We ran PBE+D3(BJ) calculations in CP2K on 10 crystals that contain chlorine and collected their mean nearest-neighbour distance and density in the table below.

| crystal | structure | mean nearest-neighbour distance (Å) | density (g/cm³) |
|---|---|---|---|
| CuCl2 | CdI2 type | 2.433 | 3.7 |
| AgCl | wurtzite | 2.576 | 4.5 |
| NaCl | P6_3/mmc | 2.731 | 1.8 |
| RbK3Cl2F2 | Pm | 2.757 | 2.3 |
| Cs3GaCl6 | Fm-3m | 2.791 | 3.2 |
| CsAgCl2 | P4/nmm | 2.809 | 4.1 |
| Rb2ClF | Pma2 | 2.912 | 2.9 |
| AgCl | CsCl type | 2.925 | 6.2 |
| Cs3BiCl6 | Fm-3m | 3.059 | 3.3 |
| KCl | CsCl type | 3.254 | 2.3 |

Knowing the mean nearest-neighbour distance of a crystal here does not tell you much about its density. The mean nearest-neighbour distance ranges from 2.433 Å for CuCl2 up to 3.254 Å for KCl.